Below are basal-plane lattice thermal conductivity at 300 K, elastic constant C13 and elastic constant C33 of 14 crystals of space group P3m1, all computed with PET-OMat-S using UPET.

| crystal | basal-plane lattice thermal conductivity at 300 K (W/(m K)) | C13 (GPa) | C33 (GPa) |
|---|---|---|---|
| Ga2InN3 | 74 | 69 | 322.23 |
| Mg2ZnCdO4 | 26 | 84 | 172.16 |
| Al2InP3 | 38 | 39 | 148.70 |
| Al3GaIn2As6 | 19 | 28 | 122.69 |
| Al2InAs3 | 23 | 31 | 121.24 |
| Al4Sb3As | 26 | 24 | 110.51 |
| Ga3InSb2As2 | 14 | 20 | 106.31 |
| Al3Ga2InSb6 | 13 | 21 | 92.65 |
| MgZnSe2 | 12 | 31 | 89.00 |
| CaMg2AsP | 5 | 25 | 87.86 |
| AlIn5Sb3As3 | 6 | 25 | 83.03 |
| Zn2Cd2Te3Se | 2 | 25 | 77.46 |
| Mg2ZnCdTe4 | 4 | 22 | 66.61 |
| Cd5HgTe4Se2 | 2 | 24 | 63.85 |

A higher elastic constant C33 mostly goes with a higher basal-plane lattice thermal conductivity at 300 K. Compared with Al4Sb3As, Al3GaIn2As6 has a higher elastic constant C33 (122.69 GPa, 110.51 GPa) and still a lower basal-plane lattice thermal conductivity at 300 K (19 W/(m K), 26 W/(m K)). Mean basal-plane lattice thermal conductivity at 300 K: 3 W/(m K) for the 3 crystals that contain tellurium, 23 W/(m K) for the others.